For 12 crystals of four elements, the table gives the net spin moments per atom. These are calculated values, obtained with PBE in CP2K. The atomic positions and cell shapes come from an earlier relaxation with PBEsol. We include the mean atomic mass for reference. It comes from the chemical formula, not from the calculations. Keep in mind that such calculations cannot show whether every one of these crystals can be made, and some are known only on paper.

```
crystal,structure,net moment per atom (μB),mean atomic mass (u)
Mn2NiPtSb2,P-62m,1.23,101
Cr2AlSbSe6,R3,0.60,73
Mn2Al4CoAu,Pmmm,0.60,59
TaCr2AlSe6,R3,0.44,79
TiNb2MnP2,Pmn2_1,0.33,58
Nb2VWO8,Pmmm,0.22,46
Ba2CuTeO6,I4/mmm,0.10,56
Pd3Ru3Si2Ge,P-6,0.01,83
Tl2FeGeTe4,I-42m,0.00,131
ZrHfCrN3,P3m1,0.00,61
Ba3LiRuO6,R-3c,0.00,56
MnPdBiSb,P3m1,0.00,123
```

If we take the 3 crystals that contain antimony, their net spin moment per atom averages 0.61 μB. For the rest of the table the average is 0.19 μB. Knowing the net spin moment per atom of a crystal in this table tells us little about its mean atomic mass.